**Fermi velocities of crystals with the rock-salt structure**

We calculated the Fermi velocities of 8 crystals with the rock-salt structure with RPBE, running the calculations in Elk. The table gathers the results. The geometry of each crystal comes from an earlier relaxation with PBE, a separate method. One column needs no calculation at all: the mean atomic mass comes straight from the formula.

```
crystal  mean atomic mass (u)  mean Fermi velocity (×10⁵ m/s)
AlP                      29.0                            6.41
TiN                      30.9                            7.03
TiSi                     38.0                            3.25
CoSi                     43.5                            4.28
SiGe                     50.4                           13.77
InSi                     71.5                           11.98
SiSn                     73.4                           12.58
SiPb                    117.6                           13.03
```

There is a tendency here, though not a strict law. A higher mean atomic mass generally goes with a higher Fermi velocity. The trend breaks for TiSi and AlP: TiSi has a higher mean atomic mass (38.0 u, against 29.0 u for AlP), but the Fermi velocity of TiSi is lower, at 3.25 ×10⁵ m/s against 6.41 ×10⁵ m/s. Start by finding the ends of the range. SiGe has the highest Fermi velocity in the table, 13.77 ×10⁵ m/s, and TiSi has the lowest Fermi velocity, 3.25 ×10⁵ m/s.